## Calculated formation energy and elastic constant C12 for crystals of space group P-6m2 that contain oxygen

Using Quantum ESPRESSO 7.5 at the PBEsol level, we computed the formation energy and elastic constant C12 of 6 crystals of space group P-6m2 that contain oxygen. The table collects these results.

<table>
<tr><th>crystal</th><th>formation energy (eV/atom)</th><th>C12 (GPa)</th></tr>
<tr><td>AlGaIn2O6</td><td>-2.09</td><td>152.9</td></tr>
<tr><td>MgZnO2</td><td>-2.07</td><td>138.0</td></tr>
<tr><td>Y2ScAlO6</td><td>-3.48</td><td>131.9</td></tr>
<tr><td>LaScO3</td><td>-3.27</td><td>104.1</td></tr>
<tr><td>Ga2InCuO4</td><td>-1.45</td><td>91.3</td></tr>
<tr><td>LaYO3</td><td>-3.33</td><td>89.8</td></tr>
</table>

Of the crystals in the table, Ga2InCuO4 has the highest formation energy, -1.45 eV/atom, and Y2ScAlO6 has the lowest, -3.48 eV/atom. Sorting the crystals by formation energy does not bring any order into the elastic constant C12.